## Calculated work function, surface energy, mean nearest-neighbour distance and density of states near the Fermi level of films with (001) faces that contain tungsten

Each row of the table belongs to one of 13 films with (001) faces that contain tungsten and gives work function, surface energy, mean nearest-neighbour distance and density of states near the Fermi level, calculated with PBE in GPAW 26.7.0.

| crystal | crystal structure | film | work function (eV) | surface energy (J/m²) | mean nearest-neighbour distance (Å) | DOS within 0.2 eV of the Fermi level (states/eV per atom) |
|---|---|---|---|---|---|---|
| WB(001) | Cmcm | 9.3 Å | 4.51 | 3.45 | 2.066 | 0.597 |
| CoWP(001) | Pnma | 10.1 Å | 4.34 | 2.40 | 2.264 | 0.653 |
| W2MoSi6(001) | C2/m | 8.9 Å | 4.08 | 2.70 | 2.534 | 0.496 |
| NbW2Si6(001) | C2/m | 9.0 Å | 4.23 | 2.51 | 2.541 | 0.524 |
| VW2Si6(001) | Fmmm | 13.6 Å | 4.30 | 2.27 | 2.543 | 0.561 |
| WSiGe(001) | C2/m | 12.2 Å | 4.81 | 1.27 | 2.613 | 0.437 |
| WMo6(001) | C2/m | 15.7 Å | 3.82 | 3.09 | 2.654 | 0.793 |
| WMo(001) | P2_1/m | 15.6 Å | 4.15 | 2.98 | 2.658 | 0.644 |
| IrW(001) | Pmma | 4.9 Å | 5.11 | 2.44 | 2.672 | 0.960 |
| WGe2(001) | I4/mmm | 16.6 Å | 4.50 | 1.51 | 2.699 | 0.651 |
| W(001) | bcc | 19.1 Å | 4.12 | 4.02 | 2.718 | 0.714 |
| NbW(001) | P2_1/m | 15.9 Å | 3.70 | 2.75 | 2.719 | 0.800 |
| NbW2(001) | I4/mmm | 19.4 Å | 4.11 | 4.35 | 2.734 | 1.030 |

A tendency is clear: where the mean nearest-neighbour distance is larger, the density of states near the Fermi level is mostly higher too. Compare WSiGe(001) with WB(001): WSiGe(001) has the larger mean nearest-neighbour distance, 2.613 Å against 2.066 Å, and still its density of states near the Fermi level (0.437 states/eV per atom) is lower than that of WB(001) (0.597 states/eV per atom). In VW2Si6(001) versus CoWP(001) the tendency breaks down too. Although VW2Si6(001) has the larger mean nearest-neighbour distance, at 2.543 Å against 2.264 Å, the density of states near the Fermi level of VW2Si6(001) (0.561 states/eV per atom) is lower than that of CoWP(001) (0.653 states/eV per atom). WMo(001) and IrW(001) have nearly the same mean nearest-neighbour distance, 2.658 Å and 2.672 Å, yet clearly different values of density of states near the Fermi level: 0.644 states/eV per atom and 0.960 states/eV per atom.